Surface energy and mean nearest-neighbour distance calculated for films that contain oxygen

The following table contains surface energy and mean nearest-neighbour distance for 11 films that contain oxygen. The values were calculated with MACE at the MACE-MPA-0 level.

| crystal | crystal structure | film | surface energy (J/m²) | mean nearest-neighbour distance (Å) |
|---|---|---|---|---|
| GeO2(001) | rutile | 7.2 Å | 2.0 | 1.8524 |
| ZrO2(100) | P4_2/nmc | 5.4 Å | 1.5 | 2.0987 |
| MgZn2O3(11-20) | P3m1 | 8.2 Å | 1.1 | 1.9465 |
| SnO2(100) | I4/m | 5.3 Å | 0.8 | 2.0620 |
| ThGeO4(100) | I4_1/amd | 10.9 Å | 0.8 | 1.8677 |
| Y2O3(0001) | P-3m1 | 5.9 Å | 0.7 | 2.2979 |
| TiNb3O8(010) | Cmmm | 10.4 Å | 0.7 | 1.9717 |
| ZnCdO2(11-20) | P3m1 | 5.2 Å | 0.7 | 1.9912 |
| TiWO5(100) | Pmn2_1 | 9.4 Å | 0.6 | 1.8328 |
| HgAs2O6(11-20) | P-31m | 7.4 Å | 0.4 | 1.8452 |
| Na2O(111) | antifluorite | 12.8 Å | 0.3 | 2.4087 |

Within this set of crystals, the mean nearest-neighbour distance shows no evident dependence on the surface energy. Of all entries, the surface energy is highest for GeO2(001) (2.0 J/m²) and lowest for Na2O(111) (0.3 J/m²).